**Change in volume per atom, substitution energy and density of states near the Fermi level for a set of point defects in crystals that contain platinum**

Please find below the change in volume per atom, substitution energy and density of states near the Fermi level of 10 point defects in crystals that contain platinum, which I calculated with r2SCAN+rVV10 in the unnamed plane-wave code.

| crystal | crystal structure | defect | change in volume (%) | substitution energy (eV) | DOS within 0.4 eV of the Fermi level (states/eV per atom) |
|---|---|---|---|---|---|
| CuPt7 | Fm-3m | Au-doped, cell of 32 atoms | 0.47 | 0.54 | 1.1 |
| PtSi | Pnma | Ag-doped, cell of 32 atoms | 0.69 | 2.42 | 0.2 |
| FePt3 | P4/mmm | Mn-doped, cell of 32 atoms | 0.25 | -0.92 | 0.7 |
| PtSe2 | CdI2 type | Li-doped, cell of 27 atoms | -4.26 | 0.34 | 0.3 |
| VPt3 | I4/mmm | Pd-doped, cell of 32 atoms | -0.12 | 0.12 | 0.8 |
| Al3NiCuPt | R3m | Ge-doped, cell of 24 atoms | 1.16 | -0.84 | 0.4 |
| Ni3PtSi4 | Pm | Ag-doped, cell of 32 atoms | 2.44 | 2.68 | 0.3 |
| Pt2Si3 | P6_3/mmc | Au-doped, cell of 40 atoms | 0.64 | 1.93 | 0.3 |
| Ni3Pt | Cu3Au type | Mn-doped, cell of 32 atoms | 0.74 | -0.94 | 1.1 |
| PtTe2 | CdI2 type | Fe-doped, cell of 27 atoms | -1.77 | 1.18 | 0.3 |

There is a general tendency for the substitution energy to be lower where the density of states near the Fermi level is higher. This does not hold for Au-doped CuPt7 and Ge-doped Al3NiCuPt. The density of states near the Fermi level of Au-doped CuPt7 is higher, at 1.1 states/eV per atom against 0.4 states/eV per atom, but its substitution energy is higher, at 0.54 eV against -0.84 eV. The mean density of states near the Fermi level is 0.3 states/eV per atom for the 3 crystals that contain silicon, against 0.7 states/eV per atom for the rest.